Calculated values: density, elastic constant C33, Young's modulus and elastic constant C11 of crystals of space group P-4m2

Here are density, elastic constant C33, Young's modulus and elastic constant C11 of 9 crystals of space group P-4m2. Every number comes from an r2SCAN calculation in VASP. Calculations of this kind don't show whether all of these crystals can be made. Some of them exist only on paper.

\begin{tabular}{lrrrr}
\hline
crystal & density (g/cm³) & C33 (GPa) & Young's modulus (GPa) & C11 (GPa) \\
\hline
GaInBi2 & 7.09 & 57 & 48.68 & 67.1 \\
KYCdN2 & 3.97 & 60 & 53.30 & 104.2 \\
AlTlSb2 & 5.95 & 64 & 59.62 & 81.2 \\
CsYCdN2 & 4.85 & 64 & 41.86 & 97.2 \\
GaAgTe2 & 5.86 & 65 & 45.41 & 73.8 \\
In4Sb3As & 5.57 & 67 & 60.86 & 89.2 \\
SiGe2Pb & 6.07 & 94 & 88.55 & 113.6 \\
Al3CuAs2Te2 & 4.56 & 96 & 86.33 & 121.0 \\
Si7Sn & 3.02 & 150 & 147.14 & 176.3 \\
\hline
\end{tabular}

As density goes up, elastic constant C11 mostly goes down: entries with a higher density usually show a lower elastic constant C11. SiGe2Pb and In4Sb3As do not fit the tendency. The density of SiGe2Pb is higher (6.07 g/cm³ against 5.57 g/cm³), while its elastic constant C11 is higher (113.6 GPa against 89.2 GPa).